Calculations with PBEsol, run in GPAW, supply the mean nearest-neighbour distance, density and minimum direct gap of the 13 crystals of four elements in the table. Unlike the other columns, the mean atomic mass needs no calculation, since the formula fixes it.

| crystal | mean nearest-neighbour distance (Å) | mean atomic mass (u) | density (g/cm³) | minimum direct gap (eV) |
|---|---|---|---|---|
| Al3SbAsP (Cm) | 2.4375 | 51.4 | 3.569 | 0.80 |
| LiZr2BiSe6 (Pmm2) | 2.5831 | 87.2 | 5.101 | 0.85 |
| LaTiNO2 (Imma) | 2.0691 | 46.6 | 6.416 | 0.98 |
| CaTi2ZnO6 (P4/mmm) | 2.0641 | 29.7 | 4.409 | 1.12 |
| Al3In5AsP7 (Cm) | 2.4519 | 59.2 | 4.154 | 1.19 |
| Sr2VInO6 (Fm-3m) | 2.0825 | 43.7 | 5.772 | 1.71 |
| SiGe4SnN8 (Pm) | 1.8313 | 39.2 | 5.142 | 1.88 |
| AlGaCdS4 (I-4) | 2.3078 | 48.2 | 3.604 | 2.36 |
| Sr2HfPbO6 (Fm-3m) | 2.2324 | 65.7 | 7.565 | 2.66 |
| KAs4IO6 (P6/mmm) | 2.0851 | 46.8 | 4.200 | 2.92 |
| MgTiAl2O6 (R-3) | 1.8810 | 22.2 | 3.693 | 3.40 |
| NaMgHBr2 (Pmmm) | 2.4683 | 41.6 | 3.327 | 3.83 |
| KYHf2O6 (Amm2) | 2.1338 | 58.1 | 7.012 | 4.43 |

The mean nearest-neighbour distance and the mean atomic mass mostly rise together in this table. NaMgHBr2 and KYHf2O6 run against this trend: NaMgHBr2 has the larger mean nearest-neighbour distance (2.4683 Å against 2.1338 Å), yet its mean atomic mass is lower, 41.6 u against 58.1 u.